Here we report calculated minimum direct gap, electron affinity and ionisation energy for 15 films that contain phosphorus. All values come from PBE0@PBE calculations run in GPAW. All structures were taken from an earlier relaxation with r2SCAN.

```json
[
  {"crystal": "Sr3P4(010)", "crystal structure": "Fdd2", "film": "8.6 Å", "minimum direct gap (eV)": 2.4, "electron affinity (eV)": 1.5, "ionisation energy (eV)": 3.868},
  {"crystal": "K4HgP2(11-20)", "crystal structure": "R-3m", "film": "11.2 Å", "minimum direct gap (eV)": 1.9, "electron affinity (eV)": 1.7, "ionisation energy (eV)": 3.520},
  {"crystal": "Ba2TlPCl2(11-20)", "crystal structure": "P-6m2", "film": "6.7 Å", "minimum direct gap (eV)": 1.5, "electron affinity (eV)": 1.9, "ionisation energy (eV)": 3.411},
  {"crystal": "BaCd2P2(10-11)", "crystal structure": "P-3m1", "film": "6.9 Å", "minimum direct gap (eV)": 2.3, "electron affinity (eV)": 2.0, "ionisation energy (eV)": 4.303},
  {"crystal": "NaSnP(11-20)", "crystal structure": "P6_3mc", "film": "7.9 Å", "minimum direct gap (eV)": 2.2, "electron affinity (eV)": 2.1, "ionisation energy (eV)": 4.343},
  {"crystal": "Ga3As2P(100)", "crystal structure": "I-4m2", "film": "4.0 Å", "minimum direct gap (eV)": 3.1, "electron affinity (eV)": 3.0, "ionisation energy (eV)": 6.049},
  {"crystal": "Al2BAsP2(100)", "crystal structure": "Imm2", "film": "3.7 Å", "minimum direct gap (eV)": 3.5, "electron affinity (eV)": 3.2, "ionisation energy (eV)": 6.566},
  {"crystal": "Al4SbAs2P(11-20)", "crystal structure": "P3m1", "film": "8.2 Å", "minimum direct gap (eV)": 2.6, "electron affinity (eV)": 3.2, "ionisation energy (eV)": 5.858},
  {"crystal": "Al4As3P(010)", "crystal structure": "Cm", "film": "9.9 Å", "minimum direct gap (eV)": 3.2, "electron affinity (eV)": 3.3, "ionisation energy (eV)": 6.287},
  {"crystal": "Al2InP3(11-20)", "crystal structure": "P3m1", "film": "8.0 Å", "minimum direct gap (eV)": 3.0, "electron affinity (eV)": 3.6, "ionisation energy (eV)": 6.372},
  {"crystal": "Al2SbP(11-20)", "crystal structure": "R3m", "film": "16.6 Å", "minimum direct gap (eV)": 2.2, "electron affinity (eV)": 3.7, "ionisation energy (eV)": 5.422},
  {"crystal": "Al3As2P(010)", "crystal structure": "Imm2", "film": "11.9 Å", "minimum direct gap (eV)": 2.9, "electron affinity (eV)": 3.8, "ionisation energy (eV)": 6.189},
  {"crystal": "HgP4(010)", "crystal structure": "P2_1/c", "film": "13.0 Å", "minimum direct gap (eV)": 1.7, "electron affinity (eV)": 3.8, "ionisation energy (eV)": 5.543},
  {"crystal": "P3N5(100)", "crystal structure": "Imm2", "film": "5.2 Å", "minimum direct gap (eV)": 4.0, "electron affinity (eV)": 4.1, "ionisation energy (eV)": 7.973},
  {"crystal": "AlGaIn2P4(010)", "crystal structure": "Cm", "film": "6.1 Å", "minimum direct gap (eV)": 2.0, "electron affinity (eV)": 4.2, "ionisation energy (eV)": 6.181}
]
```

Crystals with a larger minimum direct gap mostly show a higher ionisation energy too, although not every pair need follow this. The trend does not hold for Sr3P4(010) and HgP4(010). Although the minimum direct gap of Sr3P4(010) is larger (2.4 eV versus 1.7 eV), its ionisation energy (3.868 eV) is lower than that of HgP4(010) (5.543 eV).

The tendency also fails for BaCd2P2(10-11) compared with AlGaIn2P4(010). The minimum direct gap of BaCd2P2(10-11) is larger (2.3 eV against 2.0 eV), and yet its ionisation energy is lower than that of AlGaIn2P4(010) (4.303 eV against 6.181 eV). Looking at the minimum direct gap, the largest value belongs to P3N5(100) (4.0 eV) and the smallest to Ba2TlPCl2(11-20) (1.5 eV). The 5 crystals that contain arsenic have a mean minimum direct gap of 3.1 eV, compared with 2.3 eV for the rest.